Table of surface energy and mean nearest-neighbour distance: films with (110) faces

For 9 films with (110) faces, surface energy and mean nearest-neighbour distance were calculated with PBEsol, using Quantum ESPRESSO. The table gives the results.

```json
[
  {"crystal": "SiO2(110)", "crystal structure": "C222_1", "film": "4.4 Å", "surface energy (J/m²)": 0.56, "mean nearest-neighbour distance (Å)": 1.63},
  {"crystal": "MnZn(110)", "crystal structure": "CsCl type", "film": "10.4 Å", "surface energy (J/m²)": 1.88, "mean nearest-neighbour distance (Å)": 2.54},
  {"crystal": "TiZn(110)", "crystal structure": "CsCl type", "film": "8.8 Å", "surface energy (J/m²)": 2.11, "mean nearest-neighbour distance (Å)": 2.69},
  {"crystal": "Li2GaPTe(110)", "crystal structure": "P4/mmm", "film": "7.6 Å", "surface energy (J/m²)": 0.43, "mean nearest-neighbour distance (Å)": 2.52},
  {"crystal": "CoNi(110)", "crystal structure": "P4/mmm", "film": "5.1 Å", "surface energy (J/m²)": 2.87, "mean nearest-neighbour distance (Å)": 2.40},
  {"crystal": "LaSe(110)", "crystal structure": "rock salt", "film": "10.6 Å", "surface energy (J/m²)": 1.01, "mean nearest-neighbour distance (Å)": 2.95},
  {"crystal": "YSc4N5(110)", "crystal structure": "I4/m", "film": "20.4 Å", "surface energy (J/m²)": 1.97, "mean nearest-neighbour distance (Å)": 2.16},
  {"crystal": "Ag(110)", "crystal structure": "fcc", "film": "7.2 Å", "surface energy (J/m²)": 1.19, "mean nearest-neighbour distance (Å)": 2.80},
  {"crystal": "HfSiO4(110)", "crystal structure": "F-43m", "film": "11.7 Å", "surface energy (J/m²)": 1.58, "mean nearest-neighbour distance (Å)": 1.67}
]
```

No clear link between mean nearest-neighbour distance and surface energy appears here.